# Maximum atomic spin moments for a set of crystals of three elements

Calculations with r2SCAN+D3(BJ) in the unnamed code gave the maximum atomic spin moments of 7 crystals of three elements, which are listed here. The calculations used structures previously relaxed with r2SCAN. The column of mean atomic mass follows from composition alone.

\begin{tabular}{lrrr}
\hline
crystal & structure & mean atomic mass (u) & max. spin moment of an atom (μB) \\
\hline
Nb2Cu3O8 & P-1 & 38.80 & 0.7 \\
Nb4VSe8 & P6\_3/mmc & 81.10 & 1.9 \\
HfVO4 & Cmmm & 48.90 & 0.8 \\
Sr3Ru2O7 & I4/mmm & 48.08 & 1.3 \\
BaVO3 & cubic perovskite & 47.25 & 0.9 \\
V2WO6 & P4\_2/mnm & 42.41 & 1.6 \\
MgCuO3 & R-3 & 27.17 & 0.5 \\
\hline
\end{tabular}

- As a rule, though with exceptions, the crystals with a higher mean atomic mass also have a larger maximum atomic spin moment.
- HfVO4 and V2WO6 run against this tendency: HfVO4 has the higher mean atomic mass (48.90 u against 42.41 u), yet its maximum atomic spin moment is smaller (0.8 μB against 1.6 μB).
- The 4 crystals that contain vanadium have a mean maximum atomic spin moment of 1.3 μB, the others one of 0.8 μB.